### Lattice parameter a and band gap across crystals with the antifluorite structure

This memo reports lattice parameter a and band gap for 10 crystals with the antifluorite structure. All values come from optB88-vdW calculations in SIESTA 5.4.2.

\begin{tabular}{lrr}
\hline
crystal & a (Å) & band gap (eV) \\
\hline
Rb2S & 7.73 & 1.9 \\
Li2Te & 6.56 & 3.1 \\
K2Te & 8.12 & 2.1 \\
Mg2Sn & 6.81 & 0.0 \\
Mg2Si & 6.39 & 0.4 \\
Al2Au & 6.12 & 0.0 \\
Ti2Co & 5.78 & 0.0 \\
Mg2Ge & 6.42 & 0.4 \\
V2Co & 5.54 & 0.0 \\
Na2Te & 7.29 & 2.2 \\
\hline
\end{tabular}

K2Te tops the table in lattice parameter a with 8.12 Å. V2Co sits at the bottom with 5.54 Å. The lattice parameter a and the band gap mostly increase together across the table. Compare Rb2S and Li2Te. The lattice parameter a of Rb2S is larger, 7.73 Å against 6.56 Å, yet its band gap of 1.9 eV is smaller than the 3.1 eV of Li2Te.